## Crystals that contain tellurium: density, band gap and volume per atom

In the table below, 10 crystals that contain tellurium are listed together with their density, band gap and volume per atom, which were calculated with r2SCAN using the unnamed plane-wave code. The mean atomic mass in the table is not a result of the calculations but follows from the formula.

| crystal | mean atomic mass (u) | density (g/cm³) | band gap (eV) | volume per atom (Å³) |
|---|---|---|---|---|
| PdTe (P4_2/m) | 117.01 | 7.9 | 0.0 | 24.460 |
| Zr6NiTe2 (P-62m) | 95.69 | 7.5 | 0.0 | 21.249 |
| Cu2TeSe (P-6m2) | 83.42 | 7.4 | 0.0 | 18.728 |
| CdHg2Te2Se (P3m1) | 141.29 | 7.1 | 0.0 | 33.279 |
| GeBi2Te2Se2 (Imm2) | 129.10 | 6.7 | 0.2 | 32.067 |
| Zn2CdHg3Te3S3 (Cm) | 110.33 | 6.5 | 0.0 | 28.206 |
| SnTe2 (Fd-3m) | 124.64 | 6.1 | 0.0 | 33.681 |
| Zn2TeSe (P2) | 84.33 | 6.0 | 1.0 | 23.216 |
| MgZnTe2 (P4/mmm) | 86.22 | 5.7 | 0.0 | 25.000 |
| Ge4TeSe3 (R3m) | 81.88 | 5.4 | 0.3 | 25.084 |

As a rule, the crystals with the higher mean atomic mass are also those with the larger volume per atom. An exception is found in Zr6NiTe2 and Ge4TeSe3: Zr6NiTe2 has the higher mean atomic mass of the two (95.69 u against 81.88 u), yet its volume per atom is smaller than that of Ge4TeSe3 (21.249 Å³ against 25.084 Å³). The largest volume per atom in the table is found for SnTe2 (33.681 Å³), the smallest for Cu2TeSe (18.728 Å³).